### Crystals of space group P3m1 and their formation energy, mean nearest-neighbour distance and density of states near the Fermi level

I ran 9 crystals of space group P3m1 through GPAW at the PBEsol level. The table gives their formation energy, mean nearest-neighbour distance and density of states near the Fermi level. The mean atomic mass only depends on the formula. It isn't one of the calculated values.

| crystal | mean atomic mass (u) | formation energy (eV/atom) | mean nearest-neighbour distance (Å) | DOS within 0.2 eV of the Fermi level (states/eV per atom) |
|---|---|---|---|---|
| Hg2PCl | 117 | -0.1580 | 2.5412 | 0.16 |
| Al3CoCu | 41 | -0.4049 | 2.4142 | 0.28 |
| ZnSiSb2 | 84 | 0.1329 | 2.5748 | 0.29 |
| Ta2NbWP4 | 95 | -0.9181 | 2.4942 | 0.30 |
| Cu2AgSn2 | 94 | 0.0309 | 2.6326 | 0.34 |
| CuAgPdBi | 122 | 0.2091 | 2.6955 | 0.38 |
| Ti3Ta3C4 | 73 | -0.5785 | 2.1209 | 0.63 |
| RuRe | 144 | -0.0609 | 2.6597 | 0.75 |
| TiTaC | 80 | -0.6354 | 2.1381 | 0.97 |

Formation energy and mean nearest-neighbour distance tend to go together. Where the formation energy is higher, the mean nearest-neighbour distance is usually larger too. The trend breaks for ZnSiSb2 and RuRe. Their formation energies are 0.1329 eV/atom and -0.0609 eV/atom, their mean nearest-neighbour distances 2.5748 Å and 2.6597 Å. So ZnSiSb2 has the higher formation energy but a smaller mean nearest-neighbour distance. CuAgPdBi has the largest mean nearest-neighbour distance, at 2.6955 Å. Ti3Ta3C4 has the smallest, at 2.1209 Å.